Below are LDA values of density of states near the Fermi level and net spin moment per atom for 10 single layers, obtained with VASP 6.6.1.

| crystal | DOS within 0.2 eV of the Fermi level (states/eV per atom) | net moment per atom (μB) |
|---|---|---|
| TaVSnS6 | 0.513 | 0.085 |
| V2SeS3 | 0.950 | 0.051 |
| TaVPtS6 | 0.583 | 0.222 |
| ZrVP2Cl2 | 0.735 | 0.146 |
| TaVPdS6 | 0.690 | 0.182 |
| TiVP2S6 | 0.333 | 0.100 |
| MnS2 | 0.570 | 0.779 |
| VMoTe3Se | 0.835 | 0.000 |
| CrTe2 | 0.750 | 0.774 |
| VPtSn2S8 | 0.299 | 0.083 |

The net spin moment per atom is largest for MnS2, at 0.779 μB, and smallest for VMoTe3Se, at 0.000 μB. Sorting by net spin moment per atom reveals no consistent pattern in the density of states near the Fermi level.